The following table holds Debye temperature, shear modulus, formation energy and bulk modulus of 11 crystals that contain zirconium, as computed with SevenNet-l3i5 in SevenNet 0.13.0.

| crystal | structure | elastic Debye temperature (K) | shear modulus (GPa) | formation energy (eV/atom) | bulk modulus (GPa) |
|---|---|---|---|---|---|
| Ba3SrZr4O12 | Pm | 490.4 | 78 | -3.23 | 142 |
| ScZrTaO6 | P4_2nm | 543.9 | 88 | -3.21 | 197 |
| BaSrZr2O6 | Fm-3m | 532.4 | 88 | -3.21 | 151 |
| Ba2ZrSnO6 | P4/mmm | 499.4 | 89 | -2.73 | 147 |
| Ca4Zr4S7O5 | P1 | 338.7 | 26 | -2.27 | 61 |
| ZrHfS4 | P2_1/m | 312.7 | 36 | -1.50 | 72 |
| ZrHfCrN3 | Imm2 | 486.4 | 96 | -1.28 | 219 |
| ZrIr3 | Cu3Au type | 323.3 | 103 | -0.71 | 273 |
| Zr2V2C3N | R-3m | 694.5 | 138 | -0.69 | 249 |
| ZrNiSi2 | Pmn2_1 | 353.1 | 39 | -0.65 | 133 |
| ZrAl6W | C2/m | 341.9 | 37 | -0.36 | 128 |

The bulk modulus and the shear modulus tend to rise together here: a higher bulk modulus usually comes with a higher shear modulus. Not every pair follows the pattern. For ScZrTaO6 and Ba2ZrSnO6, the bulk moduli are 197 GPa and 147 GPa, so ScZrTaO6 has the higher bulk modulus, yet the shear moduli are 88 GPa and 89 GPa, and the shear modulus of ScZrTaO6 is the lower one. Among these crystals, Zr2V2C3N shows the highest shear modulus (138 GPa), while Ca4Zr4S7O5 shows the lowest (26 GPa).